Calculated shear modulus and lattice parameter a of crystals with the rock-salt structure

Each of the 11 crystals with the rock-salt structure in the table was calculated with PBE using CP2K 2026.2, and the columns give their shear modulus and lattice parameter a.

```
crystal  shear modulus (GPa)  a (Å)
TlCl                       7   6.54
YTe                       22   6.17
SnS                       32   5.89
LiBr                      18   5.53
CdS                       34   5.52
LaN                       71   5.33
TiGe                      28   5.20
MnS                       40   5.15
InC                       57   4.85
ZnO                       60   4.35
MgO                      119   4.26
```

The lattice parameter a ranges from 4.26 Å for MgO to 6.54 Å for TlCl. On the whole, the shear modulus is lower where the lattice parameter a is larger. CdS and TiGe go against this trend. CdS has the larger lattice parameter a of the two (5.52 Å against 5.20 Å), yet its shear modulus, 34 GPa, is higher than that of TiGe, 28 GPa.